# Results for crystals that contain palladium: transverse speed of sound, volume per atom and elastic constant C13

In the table I have put together the transverse speed of sound, volume per atom and elastic constant C13 of 9 crystals that contain palladium. I calculated every value myself in SevenNet at the SevenNet-l3i5 level.

```
crystal,structure,transverse speed of sound (km/s),volume per atom (Å³),C13 (GPa)
EuAl9PdRh,P-6m2,2.19,18.83,67
MnPd9Pt2,P-3m1,2.16,15.28,110
Pd4W,I4/m,2.03,15.18,176
PdIrRe6,P-6m2,2.25,14.94,253
PdRu,P-3m1,2.26,14.80,163
FePdSi4,R-3m,1.80,14.23,119
Ni5Pd2Pt,P4/mmm,2.34,12.83,162
Ni2Pd,P-6m2,2.48,12.55,137
Co5Pd,P4/mmm,2.68,11.87,154
```

Crystals with a larger volume per atom mostly have a lower transverse speed of sound, though this is a tendency and not a strict rule. For EuAl9PdRh and FePdSi4, the relation is reversed. The volume per atom of EuAl9PdRh is larger (18.83 Å³ against 14.23 Å³), but its transverse speed of sound is higher (2.19 km/s against 1.80 km/s). The transverse speed of sound ranges from 1.80 km/s for FePdSi4 to 2.68 km/s for Co5Pd.